Table of density and mean nearest-neighbour distance for crystals of space group Cm

The density and mean nearest-neighbour distance in this table come from PET-OMat-S calculations in UPET and cover 13 crystals of space group Cm. The mean atomic mass needs no calculation and follows directly from each formula.

```
crystal,density (g/cm³),mean nearest-neighbour distance (Å),mean atomic mass (u)
ZnCdHg3Te4Se,6.697,2.736,136.9
Sb4Te5Se,5.805,2.982,120.4
Hf2Ta3CN4,14.216,2.189,96.8
Zn3HgTe2SeS,5.804,2.511,95.4
Ta4WMoC2N4,13.859,2.220,90.3
AlGa3In2SbAs5,4.985,2.547,80.2
AlW3Mo2N6,11.817,2.108,71.2
Ga6As5P,4.894,2.447,68.7
Be2TeSe,4.676,2.298,56.1
AlGa5As2N4,5.457,2.052,48.5
MgMnSeO,4.594,2.349,43.6
TaSi4C5,5.220,1.921,35.3
YScAlN3,4.747,2.138,33.8
```

The highest density in the table belongs to Hf2Ta3CN4 (14.216 g/cm³), the lowest to MgMnSeO (4.594 g/cm³). I see a general tendency for a higher density to go with a higher mean atomic mass. One case against the trend: for Ta4WMoC2N4 the density is 13.859 g/cm³ and the mean atomic mass is 90.3 u, for Sb4Te5Se the density is 5.805 g/cm³ and the mean atomic mass is 120.4 u. The higher density here comes with the lower mean atomic mass. I would have expected Sb4Te5Se to be denser than Ta4WMoC2N4, given its heavier atoms. Its volume per atom is larger, though (34.4 Å³ against 10.8 Å³), and with density equal to mean atomic mass over volume per atom, that explains the result. For the crystals that contain carbon, 3 in all, the density averages 11.098 g/cm³. For the remaining ones it averages 5.948 g/cm³.